# Summary of calculated mean nearest-neighbour distance, magnetocrystalline anisotropy per volume and density in crystals that contain iron

For 16 crystals that contain iron, the table gives the mean nearest-neighbour distance, magnetocrystalline anisotropy per volume and density. These are calculated values, obtained with PBEsol in GPAW. The mean atomic mass is included for reference and follows from the formula, not from any calculation.

```
crystal                mean nearest-neighbour distance (Å)  magnetic anisotropy per volume, positive for an easy axis (MJ/m³)  mean atomic mass (u)  density (g/cm³)
Mn3FeIr12 (Im-3m)                                    2.662                                                                0.0                 158.0           19.553
FePt (P4/mmm)                                        2.664                                                               16.6                 125.5           15.434
TaFe3 (Cu3Au type)                                   2.574                                                                0.0                  87.1           11.995
TaNbFe6 (P4/mmm)                                     2.569                                                               -0.2                  76.1           10.509
Fe3Sn (P6_3/mmc)                                     2.512                                                               -1.0                  71.6            8.970
FeNi2Pd (P4/mmm)                                     2.554                                                                0.3                  69.9            9.791
FeGe2 (I4/mcm)                                       2.492                                                               -1.7                  67.0            8.056
NbFe3 (Cu3Au type)                                   2.569                                                                0.0                  65.1            9.018
FeGe (P6/mmm)                                        2.450                                                                0.5                  64.2            7.670
Fe3Ge (P6_3/mmc)                                     2.493                                                               -0.2                  60.0            8.589
Ti2MnAl2FePd2 (P-4m2)                                2.592                                                                0.0                  59.2            7.317
MnFe3Co2 (P-3m1)                                     2.426                                                               -0.3                  56.7            8.525
MnFe (CsCl type)                                     2.411                                                                0.0                  55.4            8.529
Fe6Si (R-3m)                                         2.406                                                                0.6                  51.9            7.901
AlFe3 (Fm-3m)                                        2.462                                                                0.0                  48.6            7.030
FeSi (P6/mmm)                                        2.370                                                                0.7                  42.0            5.464
```

The magnetocrystalline anisotropy per volume and the mean atomic mass do not show any clear connection across these crystals.